**Crystals that contain cobalt: calculated net spin moments per atom**

Using LDA within SIESTA, we calculated the net spin moments per atom of 10 crystals that contain cobalt. The results are collected in the table. All calculations were performed on structures previously relaxed at the PBEsol level. Unlike the other columns, the mean atomic mass is determined by the formula alone and not by the calculations.

| crystal | mean atomic mass (u) | net moment per atom (μB) |
|---|---|---|
| CoNiCu3Pt (P4mm) | 83.89 | 0.35 |
| Ti2Ta2Co5Ni (P4mm) | 81.10 | 0.00 |
| MnFe2Co5Pd4 (Pmm2) | 73.91 | 1.54 |
| TiMnCo4Sn2 (P4/nmm) | 71.99 | 0.85 |
| MnCoNi6 (Amm2) | 58.25 | 0.99 |
| Fe2Co3Ni3 (Pmc2_1) | 58.07 | 1.42 |
| Fe3Co4Ni5 (P2/m) | 58.06 | 1.41 |
| Mn2CoNi (Pmmm) | 56.88 | 0.00 |
| AlFe2Co (P4/mmm) | 49.40 | 1.34 |
| Co5C8 (F-43m) | 30.06 | 0.00 |

The 4 crystals that contain iron have a mean net spin moment per atom of 1.43 μB, compared with 0.36 μB for the remaining entries. A comparison of the mean atomic mass with the net spin moment per atom yields no discernible pattern across this set.